This table gathers calculated formation energy and lattice parameter b for 8 crystals of space group Pmmm. The calculations were done in VASP with optB86b-vdW.

```
crystal	formation energy (eV/atom)	b (Å)
HfTiSiGe	-0.4777	4.70
Ti3TaSi4	-0.4660	4.38
NiCuPdSn	-0.2379	3.80
MnNiPdPt	-0.2043	3.82
VNi4Mo	-0.1769	3.59
FeNiPdPt	-0.1217	3.82
CoNiPdPt	-0.0088	3.79
NiPdPtRu	0.1331	3.79
```

On the whole, the lattice parameter b goes down as the formation energy goes up: where the formation energy is higher, the lattice parameter b tends to be smaller. The tendency does not hold everywhere. Compare FeNiPdPt and NiCuPdSn: the formation energy is −0.1217 eV/atom for FeNiPdPt and −0.2379 eV/atom for NiCuPdSn, while the lattice parameter b is 3.82 Å for FeNiPdPt and 3.80 Å for NiCuPdSn, so the lattice parameter b of FeNiPdPt is larger. The 4 crystals that contain platinum have a mean formation energy of −0.0504 eV/atom, the others one of −0.3396 eV/atom.